For 7 crystals of space group I4/mmm that contain platinum, the table gives the densities of states near the Fermi level. These are calculated values, obtained with PBEsol in SIESTA. All calculations start from structures relaxed with r2SCAN. The mean atomic mass is included for reference and follows from the formula, not from any calculation.

```
crystal   mean atomic mass (u)  DOS within 0.2 eV of the Fermi level (states/eV per atom)
AlCu3Pt4                 124.7                                                       0.38
Al2NiPt                   76.9                                                       0.41
MnFe2Pt5                 142.8                                                       0.88
NbPt8                    183.7                                                       0.89
Fe2NiPt5                 143.2                                                       1.00
Fe2PdPt5                 149.2                                                       1.08
PdPt2                    165.5                                                       1.95
```

Crystals with a higher mean atomic mass mostly have a higher density of states near the Fermi level as well, though the trend is not strict. The trend does not hold for NbPt8 and Fe2PdPt5. With 183.7 u against 149.2 u, NbPt8 has the higher mean atomic mass, and still its density of states near the Fermi level, at 0.89 states/eV per atom, is lower than that of Fe2PdPt5, at 1.08 states/eV per atom. Of all the crystals listed, PdPt2 has the highest density of states near the Fermi level (1.95 states/eV per atom) and AlCu3Pt4 the lowest (0.38 states/eV per atom).